### Values of transverse speed of sound, longitudinal speed of sound and bulk modulus for a set of crystals of space group Amm2

Below are the transverse speed of sound, longitudinal speed of sound and bulk modulus of 6 crystals of space group Amm2. None of these numbers comes from experiment. They were all calculated in the unnamed plane-wave code at the PBEsol level.

| crystal | transverse speed of sound (km/s) | longitudinal speed of sound (km/s) | bulk modulus (GPa) |
|---|---|---|---|
| Th2Al5Pt | 2.0 | 4.3 | 101.7 |
| GaIn3As4 | 2.3 | 4.2 | 58.0 |
| CoRh | 3.1 | 5.9 | 241.1 |
| Ta5Mo3N8 | 3.8 | 6.8 | 365.6 |
| Lu2AlGaB8 | 4.1 | 6.8 | 179.7 |
| V3CN2 | 5.2 | 9.4 | 297.1 |

- The bulk modulus and the longitudinal speed of sound tend to rise together in this table. A crystal with a higher bulk modulus will most often have a higher longitudinal speed of sound. A few may break the pattern.
- Not every pair follows the trend. For CoRh the bulk modulus is 241.1 GPa and the longitudinal speed of sound is 5.9 km/s. For Lu2AlGaB8 they are 179.7 GPa and 6.8 km/s. So CoRh has the higher bulk modulus, but its longitudinal speed of sound is lower.
- Which crystal has the highest bulk modulus? It is Ta5Mo3N8, at 365.6 GPa. The lowest belongs to GaIn3As4, at 58.0 GPa.